### Distance to the site's neighbours, maximum atomic spin moment and gap between filled and empty levels in point defects in crystals that contain silicon

The following table gives distance to the site's neighbours, maximum atomic spin moment and gap between filled and empty levels for 11 point defects in crystals that contain silicon. Each value is a calculated one. The method is PBEsol, and the program is the unnamed code.

```
crystal,crystal structure,defect,mean distance to neighbours (Å),max. spin moment of an atom (μB),gap between filled and empty levels (eV)
BaSi2,Pnma,"F-doped, cell of 24 atoms",2.538,0.07,0.00
Ba3SiO5,I4/mcm,"B-doped, cell of 72 atoms",1.515,0.08,0.00
ZnSiO3,R-3,"In-doped, cell of 40 atoms",2.106,0.09,0.00
Cs2SiF6,Fm-3m,"Sb-doped, cell of 36 atoms",2.044,0.16,0.37
SrSiO3,C2/c,"Ga-doped, cell of 30 atoms",1.840,0.17,0.00
MgSiO3,C2/c,25% Sb,2.012,0.18,0.00
Mg2SiO4,P-3m1,"Sb-doped, cell of 42 atoms",1.999,0.23,0.17
Zn4SiSnO8,F-43m,"N-doped, cell of 56 atoms",1.781,0.32,0.00
TiSi2O6,C222,4.17% N,1.683,0.49,0.38
Ga4SiSnO10,Amm2,5% N,1.931,0.53,0.47
SiO2,P4_12_12,6.25% Fe,1.765,2.88,0.69
```

Crystals with a larger gap between filled and empty levels mostly have a larger maximum atomic spin moment as well. Sb-doped Cs2SiF6 and N-doped Zn4SiSnO8 break the pattern. The gap between filled and empty levels is 0.37 eV for Sb-doped Cs2SiF6 and 0.00 eV for N-doped Zn4SiSnO8. The maximum atomic spin moment is 0.16 μB for Sb-doped Cs2SiF6 and 0.32 μB for N-doped Zn4SiSnO8, so that of Sb-doped Cs2SiF6 is smaller. SiO2 with 6.25% Fe has the largest maximum atomic spin moment in the table, 2.88 μB. F-doped BaSi2 has the smallest, 0.07 μB.